### A table of Poisson's ratio and minimum direct gap for crystals that contain iodine

Below are 9 crystals that contain iodine. For each one the table gives the Poisson's ratio and minimum direct gap, as calculated with r2SCAN+D3(BJ) in GPAW.

```
crystal         structure  Poisson's ratio  minimum direct gap (eV)
Mg3ICl5              P31m            0.256                      5.6
CsI             CsCl type            0.239                      4.7
CdI2             P4_2/nmc            0.307                      2.6
AsI3                  R-3            0.084                      2.4
PI3                  P6_3            0.220                      2.2
AuI              P4_2/ncm            0.306                      2.0
CsPbI3   cubic perovskite            0.296                      1.6
HgI2             P4_2/nmc            0.319                      1.6
SnI4                P-43m            0.220                      1.3
```

For minimum direct gap, the extremes are Mg3ICl5 (5.6 eV), with the largest value, and SnI4 (1.3 eV), with the smallest value. For these crystals, Poisson's ratio and minimum direct gap do not follow each other in any clear way.